The table lists the maximum shift of a host atom, outward shift of the neighbours and defect formation energy of 12 phosphorus vacancies in crystals that contain phosphorus, which we calculate with SevenNet-0 in SevenNet 0.13.0.

```json
[
  {"crystal": "NbPO5", "crystal structure": "P4/nmm", "defect": "P vacancy, cell of 27 atoms", "max. shift of a host atom (Å)": 0.93, "mean outward shift of neighbours (Å)": -0.4, "defect formation energy (eV)": 15.3},
  {"crystal": "Al2AsP", "crystal structure": "Cm", "defect": "P vacancy (site 1 of 3), cell of 35 atoms", "max. shift of a host atom (Å)": 0.42, "mean outward shift of neighbours (Å)": -0.3, "defect formation energy (eV)": 3.8},
  {"crystal": "Y2PF3", "crystal structure": "Cmmm", "defect": "P vacancy, cell of 23 atoms", "max. shift of a host atom (Å)": 0.27, "mean outward shift of neighbours (Å)": 0.2, "defect formation energy (eV)": 3.4},
  {"crystal": "Nb2AsP", "crystal structure": "Cm", "defect": "P vacancy (site 2 of 2), cell of 23 atoms", "max. shift of a host atom (Å)": 0.04, "mean outward shift of neighbours (Å)": 0.0, "defect formation energy (eV)": 3.1},
  {"crystal": "TaNbP2", "crystal structure": "Imm2", "defect": "P vacancy (next to 2 Nb and 4 Ta), cell of 35 atoms", "max. shift of a host atom (Å)": 0.07, "mean outward shift of neighbours (Å)": 0.0, "defect formation energy (eV)": 3.0},
  {"crystal": "NbP", "crystal structure": "I4_1md", "defect": "P vacancy, +1% biaxial strain in the (001) plane, cell of 35 atoms", "max. shift of a host atom (Å)": 0.06, "mean outward shift of neighbours (Å)": 0.0, "defect formation energy (eV)": 2.9},
  {"crystal": "AlIn2P3", "crystal structure": "P3m1", "defect": "P vacancy (next to 3 Al and 1 In), cell of 23 atoms", "max. shift of a host atom (Å)": 1.21, "mean outward shift of neighbours (Å)": -0.2, "defect formation energy (eV)": 2.9},
  {"crystal": "TaWMo4P6", "crystal structure": "Pmm2", "defect": "P vacancy (site 2 of 4), cell of 23 atoms", "max. shift of a host atom (Å)": 0.06, "mean outward shift of neighbours (Å)": 0.0, "defect formation energy (eV)": 2.3},
  {"crystal": "In2AsP", "crystal structure": "R3m", "defect": "P vacancy, cell of 27 atoms", "max. shift of a host atom (Å)": 0.40, "mean outward shift of neighbours (Å)": -0.4, "defect formation energy (eV)": 1.6},
  {"crystal": "InB2AsP2", "crystal structure": "I-4m2", "defect": "P vacancy, cell of 29 atoms", "max. shift of a host atom (Å)": 0.51, "mean outward shift of neighbours (Å)": 0.3, "defect formation energy (eV)": 1.5},
  {"crystal": "InP", "crystal structure": "zinc blende", "defect": "P vacancy, cell of 31 atoms", "max. shift of a host atom (Å)": 0.36, "mean outward shift of neighbours (Å)": -0.4, "defect formation energy (eV)": 1.3},
  {"crystal": "InBP2", "crystal structure": "R3m", "defect": "P vacancy (4-fold site), cell of 27 atoms", "max. shift of a host atom (Å)": 0.55, "mean outward shift of neighbours (Å)": 0.5, "defect formation energy (eV)": -1.4}
]
```

Of all crystals listed, the P vacancy in AlIn2P3 shows the largest maximum shift of a host atom, at 1.21 Å, while the P vacancy in Nb2AsP shows the smallest, at 0.04 Å. Across the table, the outward shift of the neighbours does not follow the maximum shift of a host atom in any clear way.